## Computed values: Poisson's ratio, elastic constant C11 and volume per atom of crystals of space group P4/mmm

UPET was used with PET-OMat-S to calculate the Poisson's ratio, elastic constant C11 and volume per atom of 19 crystals of space group P4/mmm. The table gives the results.

```
crystal    Poisson's ratio  C11 (GPa)  volume per atom (Å³)
TiVC2                0.218        528                   9.6
TiTaC2               0.228        524                  10.7
Cu2AgN               0.353        235                  15.8
CaHgSn2              0.336         61                  26.4
Co2NiRh              0.184        294                  11.8
Ti2AgPt              0.321        211                  16.4
GaTlSeS              0.381        109                  23.6
ScAl2GaN4            0.206        437                   9.7
MgHf2IN3             0.278        294                  15.1
Sc3AlCu2             0.291        115                  18.0
LaPd2As2             0.368        150                  20.0
Mn6GaGe              0.314        279                  12.2
CoNi2Pt3             0.302        349                  13.4
Mn2PdRh              0.279        182                  14.7
CuPtTe2              0.404        114                  21.3
NbMoN2               0.379        404                  10.6
Zr2TiNbN4            0.287        514                  11.3
TiNbC2               0.234        496                  10.9
CsLiCoF4             0.382         96                  17.2
```

For CuPtTe2, the Poisson's ratio is 0.404. No other crystal here reaches that. At the other end stands Co2NiRh, with 0.184. Where the Poisson's ratio is higher, the elastic constant C11 is mostly lower. NbMoN2 is an exception. Its Poisson's ratio is higher than that of Sc3AlCu2, 0.379 against 0.291. Yet its elastic constant C11 is higher, 404 GPa against 115 GPa. Averaged over the 3 crystals that contain carbon, the Poisson's ratio is 0.227. Averaged over the others, it is 0.317.